Crystals of space group Cmmm: formation energy and volume per atom

GPAW 26.7.0 was used with PBE to calculate formation energy and volume per atom. The calculations cover 11 crystals of space group Cmmm. The table below gives the results. The mean atomic mass is fixed by the composition. The calculations play no part in it.

<table>
<tr><th>crystal</th><th>mean atomic mass (u)</th><th>formation energy (eV/atom)</th><th>volume per atom (Å³)</th></tr>
<tr><td>ZnCuH4</td><td>22</td><td>0.31</td><td>8.9</td></tr>
<tr><td>NbRu3O8</td><td>44</td><td>-1.45</td><td>10.9</td></tr>
<tr><td>AlNiCu2</td><td>53</td><td>-0.17</td><td>12.3</td></tr>
<tr><td>TaAsO4</td><td>53</td><td>-1.92</td><td>12.4</td></tr>
<tr><td>TaSbO4</td><td>61</td><td>-2.01</td><td>13.9</td></tr>
<tr><td>TaBiO4</td><td>76</td><td>-2.06</td><td>14.5</td></tr>
<tr><td>TaCo2Mo</td><td>99</td><td>-0.04</td><td>13.6</td></tr>
<tr><td>Ge3SnTe4</td><td>106</td><td>-0.12</td><td>28.4</td></tr>
<tr><td>InAg3</td><td>110</td><td>0.07</td><td>19.7</td></tr>
<tr><td>Ga3Pt5</td><td>148</td><td>-0.56</td><td>15.3</td></tr>
<tr><td>W5Mo</td><td>169</td><td>0.00</td><td>16.1</td></tr>
</table>

The volume per atom is largest for Ge3SnTe4 (28.4 Å³) and smallest for ZnCuH4 (8.9 Å³). The volume per atom and the mean atomic mass mostly rise together. Where the volume per atom is larger, the mean atomic mass is usually higher too. Ge3SnTe4 and Ga3Pt5 are an example of an exception. Although the volume per atom of Ge3SnTe4 is larger, at 28.4 Å³ against 15.3 Å³, its mean atomic mass is lower, at 106 u against 148 u.